### Worked example: change in volume per atom and substitution energy of germanium-doped crystals

Here are 9 germanium-doped crystals together with their change in volume per atom and substitution energy. These values are calculated, not measured: the method is MACE-MPA-0, and the program is MACE.

| crystal | crystal structure | defect | change in volume (%) | substitution energy (eV) |
|---|---|---|---|---|
| AlGa3In2Sb6 | P3m1 | Ge-doped, cell of 36 atoms | −0.957 | 0.7 |
| AlGa3Sb4 | P-43m | Ge-doped, cell of 32 atoms | 0.175 | 0.8 |
| B2PN | R3m | Ge-doped, cell of 28 atoms | 0.452 | 2.2 |
| MgAl2O4 | spinel | Ge-doped, cell of 56 atoms | 0.608 | 4.8 |
| Al4AsP3 | P-4m2 | Ge-doped, +1.5% biaxial strain in the (001) plane, cell of 32 atoms | 0.896 | 1.9 |
| TiFe4Si3 | P4/mmm | Ge-doped, cell of 32 atoms | 0.900 | 1.2 |
| AlBO3 | R-3c | Ge-doped, cell of 40 atoms | 1.172 | 4.0 |
| MoN | P6_3/mmc | Ge-doped, cell of 32 atoms | 1.342 | 3.4 |
| BaTiO3 | R3m | Ge-doped, cell of 35 atoms | 7.290 | 8.5 |

The largest change in volume per atom in the table belongs to Ge-doped BaTiO3 (7.290 %). The smallest belongs to Ge-doped AlGa3In2Sb6 (−0.957 %). Comparing the columns, crystals with a larger change in volume per atom mostly have a higher substitution energy as well. An exception appears with Ge-doped TiFe4Si3 and Ge-doped B2PN. Although Ge-doped TiFe4Si3 has the larger change in volume per atom (0.900 % against 0.452 %), its substitution energy of 1.2 eV is lower than the 2.2 eV of Ge-doped B2PN. If we pick out the 3 crystals that contain oxygen, their mean change in volume per atom is 3.023 %, compared with 0.468 % for the remaining ones.

We treat the defects as neutral and take the energies for atoms exchanged with the pure elements.